**Maximum zone-centre phonon frequency without LO shift and volume per atom across crystals of space group R3m, as calculated**

Each of the 9 crystals of space group R3m in this table has its maximum zone-centre phonon frequency without LO shift and volume per atom from an rVV10 calculation run in the unnamed code.

```
crystal	max. phonon at Γ, no LO shift (cm⁻¹)	volume per atom (Å³)
InGeBiTe4	146	32.57
GeBi2Te2Se2	178	31.25
InTe	190	37.06
In2TeSe	197	33.73
GeSb2Se4	199	27.25
InSe	211	30.65
Sc2GeSe4	273	25.11
InS	277	27.24
CrO2	759	9.77
```

As a rule, though not without exceptions, the volume per atom is smaller where the maximum zone-centre phonon frequency without LO shift is higher. InTe and InGeBiTe4 do not fit the pattern. The maximum zone-centre phonon frequency without LO shift of InTe, 190 cm⁻¹, is higher than that of InGeBiTe4, 146 cm⁻¹, but its volume per atom is larger: 37.06 Å³ versus 32.57 Å³. In2TeSe and GeBi2Te2Se2 break the pattern as well. At 197 cm⁻¹, In2TeSe has the higher maximum zone-centre phonon frequency without LO shift of the two, compared with 178 cm⁻¹ for GeBi2Te2Se2, and its volume per atom is nevertheless larger, at 33.73 Å³ against 31.25 Å³. CrO2 has the smallest volume per atom in the set, 9.77 Å³, while that of InTe is the largest, at 37.06 Å³. Averaged over the 4 crystals that contain tellurium, the volume per atom comes to 33.65 Å³. For the others it is 24.00 Å³. Down a group, the volume per atom grows at each step in this series: InS 27.24 Å³, InSe 30.65 Å³, InTe 37.06 Å³.